Point defects in crystals that contain silicon: defect formation energy, maximum shift of a host atom and outward shift of the neighbours

All values in the table are calculated results: the defect formation energy, maximum shift of a host atom and outward shift of the neighbours of 18 point defects in crystals that contain silicon, obtained with PET-OMat-S in UPET.

\begin{tabular}{lrrrrr}
\hline
crystal & crystal structure & defect & defect formation energy (eV) & max. shift of a host atom (Å) & mean outward shift of neighbours (Å) \\
\hline
WMoSi4 & C2/m & Mo-on-W antisite, cell of 36 atoms & -0.479 & 0.004 & -0.002 \\
Si4Ge3Sn & P3m1 & Ge-on-Si antisite (next to 4 Ge), cell of 32 atoms & -0.084 & 0.045 & 0.040 \\
Si3Ge5 & Cm & Si-on-Ge antisite (site 4 of 10), cell of 32 atoms & -0.047 & 0.045 & -0.039 \\
Hf3Ti4TaSi8 & Pm & Hf-on-Ti antisite (site 3 of 4), cell of 32 atoms & -0.080 & 0.052 & 0.041 \\
Nb2VSi6 & C222 & Nb-on-V antisite, cell of 36 atoms & -0.278 & 0.057 & 0.043 \\
ZrTiSi2 & Pmn2\_1 & Zr-on-Ti antisite, cell of 32 atoms & -0.205 & 0.067 & 0.051 \\
ZrTiSi4 & F222 & Ti-on-Zr antisite, cell of 36 atoms & -0.096 & 0.080 & -0.064 \\
CoNi3Si8 & I4/mmm & Ni vacancy (site 1 of 2), cell of 23 atoms & 2.547 & 0.135 & -0.120 \\
Si4SnC5 & R3m & Sn-on-Si antisite (site 3 of 4), cell of 40 atoms & 2.641 & 0.208 & 0.180 \\
Ti3MoSi8 & Imm2 & Ti vacancy (site 2 of 2), cell of 35 atoms & 2.628 & 0.209 & -0.107 \\
Si2GeN4 & Cc & N vacancy (site 3 of 4), cell of 27 atoms & 3.597 & 0.213 & -0.037 \\
ZnSiN2 & R3m & N vacancy (next to 1 Si), cell of 27 atoms & 1.101 & 0.240 & -0.012 \\
Pd2Si & Pnma & Pd-on-Si antisite, cell of 24 atoms & 0.136 & 0.365 & 0.136 \\
Si2GeC & P3m1 & Ge vacancy (site 2 of 3), cell of 35 atoms & -0.668 & 0.460 & -0.394 \\
Si5Ge3 & Cmm2 & Ge vacancy (next to 1 Ge and 3 Si), cell of 31 atoms & 3.224 & 0.523 & -0.370 \\
NbSiC2 & P6\_3mc & Si-on-C antisite (next to 1 Nb and 3 Si), cell of 32 atoms & 1.685 & 0.675 & 0.302 \\
SnSiO4 & C222\_1 & Si vacancy, cell of 23 atoms & 14.174 & 0.851 & -0.270 \\
Si5C & P2/m & C vacancy, cell of 23 atoms & 0.292 & 1.783 & 0.289 \\
\hline
\end{tabular}

The largest outward shift of the neighbours we found belongs to the Si-on-C antisite in NbSiC2, at 0.302 Å. The smallest belongs to the Ge vacancy in Si2GeC, at -0.394 Å. We looked for a link between the defect formation energy and the outward shift of the neighbours, but in this table there is no clear one.

All defects here are neutral. Their energies are given for atoms exchanged with the pure elements.